The values in the table are not measured but calculated: band gap and ionisation energy for 13 films that contain germanium, obtained with r2SCAN in VASP 6.6.1.

```
crystal	crystal structure	film	band gap (eV)	ionisation energy (eV)
Si2Ge3Sn(100)	Pmn2_1	8.1 Å, H-capped	1.4	4.71
GeSnTeSe(11-20)	R3m	4.2 Å	1.1	4.94
Si2Ge(100)	Imm2	7.8 Å, H-capped	1.4	4.77
GeSnO4(100)	I-4m2	5.9 Å	1.8	6.60
SiGe2(101)	I4_1/amd	3.9 Å, H-capped	2.3	5.08
SiGe(11-20)	wurtzite	7.8 Å, H-capped	2.0	4.90
Sc2GeTe4(100)	I-4m2	8.7 Å	0.7	4.85
SiGeO4(100)	P2_1	4.3 Å	5.1	8.67
Mg2Ge(111)	antifluorite	7.3 Å	1.0	3.42
HfGeO4(010)	Cmmm	6.6 Å	2.7	7.85
GeSn4Te4Se(11-20)	R3m	6.5 Å	0.7	4.80
GeO2(0001)	P3_221	9.5 Å	4.2	8.63
CsGeCl3(11-20)	R3m	3.9 Å	3.9	5.92
```

Crystals with a larger band gap mostly have a higher ionisation energy as well. Not every pair follows this. Although Si2Ge3Sn(100) has a larger band gap than Sc2GeTe4(100) (1.4 eV against 0.7 eV), its ionisation energy is lower (4.71 eV against 4.85 eV).